This table covers 8 crystals of space group Imm2. For each one it gives the mean nearest-neighbour distance, formation energy and effective electron mass. We calculated these with r2SCAN, using VASP.

| crystal | mean nearest-neighbour distance (Å) | formation energy (eV/atom) | electron mass (mₑ) |
|---|---|---|---|
| ZnAl2In2CdO8 | 1.982 | -2.232 | 0.27 |
| Sc3AlInN5 | 2.182 | -1.513 | 0.37 |
| ZnCdHgTe3 | 2.752 | -0.425 | 0.06 |
| Zr2SiSnO8 | 1.913 | -2.941 | 0.57 |
| Cu2SiSeS2 | 2.205 | -0.503 | 0.33 |
| Ga5P4N | 2.204 | -0.442 | 0.13 |
| Si2N2O | 1.664 | -1.841 | 0.48 |
| SiCO4 | 1.428 | -1.886 | 0.66 |

ZnCdHgTe3 has the highest formation energy in the table, at -0.425 eV/atom. Zr2SiSnO8 has the lowest formation energy, at -2.941 eV/atom. The mean nearest-neighbour distance and the formation energy tend to rise together. A crystal with a larger mean nearest-neighbour distance usually has a higher formation energy too. An exception is ZnAl2In2CdO8. Its mean nearest-neighbour distance is larger than that of Si2N2O, at 1.982 Å against 1.664 Å. Its formation energy is lower, though, at -2.232 eV/atom against -1.841 eV/atom. The mean nearest-neighbour distance of Sc3AlInN5 (2.182 Å) is close to that of Cu2SiSeS2 (2.205 Å). The formation energy is not close, though. It is -1.513 eV/atom for Sc3AlInN5 and -0.503 eV/atom for Cu2SiSeS2. The mean formation energy is -2.225 eV/atom for the 4 crystals that contain oxygen. It is -0.721 eV/atom for the other crystals.

We cannot tell from these calculations whether every crystal here can be made. Some are only on paper.